Computed defect formation energy and outward shift of the neighbours of selected point defects in crystals that contain nitrogen

Listed below are the defect formation energy and outward shift of the neighbours of 17 point defects in crystals that contain nitrogen. All values were obtained from r2SCAN calculations in VASP.

| crystal | crystal structure | defect | defect formation energy (eV) | mean outward shift of neighbours (Å) |
|---|---|---|---|---|
| HfTiN | Cmmm | Ti-on-Hf antisite, cell of 24 atoms | 0.1 | -0.047 |
| ZrHf3N4 | Pm-3m | N vacancy (next to 6 Hf), cell of 31 atoms | 3.6 | -0.035 |
| Ti5CN4 | C2/m | C-on-N antisite (site 2 of 2), cell of 30 atoms | 1.7 | -0.016 |
| TaNb3N4 | P-6m2 | Ta-on-Nb antisite (site 2 of 2), cell of 32 atoms | 0.2 | -0.014 |
| TiMoN2 | Pmm2 | Mo-on-Ti antisite, cell of 32 atoms | 2.6 | -0.001 |
| Nb2CN | Imm2 | N-on-C antisite, cell of 32 atoms | -2.2 | 0.002 |
| TiWN2 | Pmm2 | Ti-on-W antisite, cell of 32 atoms | -2.0 | 0.012 |
| TaNb7N8 | Fmm2 | N vacancy (site 3 of 3), cell of 31 atoms | 4.9 | 0.014 |
| In3AsPN | P3m1 | N vacancy, cell of 23 atoms | 0.3 | 0.015 |
| YSc2In3N6 | Cm | N vacancy (next to 3 In, 2 Sc and 1 Y), cell of 23 atoms | 3.0 | 0.024 |
| BeSiN2 | I-42d | Be-on-Si antisite, cell of 32 atoms | 5.3 | 0.029 |
| W2MoN3 | Amm2 | Mo-on-W antisite (site 2 of 2), cell of 30 atoms | -0.6 | 0.032 |
| SiGeSnN4 | Pm | Ge-on-Si antisite (site 1 of 2), cell of 28 atoms | 2.5 | 0.081 |
| Ga2AsN | R3m | Ga vacancy (4-fold site), cell of 27 atoms | 1.0 | 0.131 |
| YSc2N3 | C2/m | Sc vacancy (site 1 of 2), cell of 23 atoms | 10.1 | 0.146 |
| AlGaPN | P3m1 | P-on-N antisite, cell of 36 atoms | 0.0 | 0.279 |
| H4NF | P6_3mc | H vacancy (site 2 of 2), cell of 35 atoms | 3.1 | 0.610 |

The outward shift of the neighbours ranges from -0.047 Å for the Ti-on-Hf antisite in HfTiN to 0.610 Å for the H vacancy in H4NF. No clear relation between the defect formation energy and the outward shift of the neighbours is apparent in this table.

The pure elements serve as the reference for exchanged atoms, and all defects are neutral.